We consider here 9 crystals that contain oxygen, whose band gaps were computed with PBE in CP2K 2026.2 and are listed in the table that follows. The crystal structures had previously been relaxed with PBEsol. It should be borne in mind that the mean atomic mass follows from the formula rather than from the calculations. Band gaps calculated with PBE are usually smaller than measured ones.

```
crystal     structure  band gap (eV)  mean atomic mass (u)
SiGeSb2O           Cc            0.0                    72
Zr2AuSbO6      P4/mmm            0.0                    60
NbCrO4           Cmmm            0.0                    35
CrWMoTeO12         P4            0.1                    41
KLaHf2O6       P4/mmm            3.4                    63
NaCoO2           R-3m            1.0                    28
Ti2SO            Imm2            0.0                    36
LaY3O6           P3m1            4.1                    50
TiSi3O8         P-3m1            3.2                    22
```

As far as these crystals are concerned, the band gap and the mean atomic mass seem to vary independently.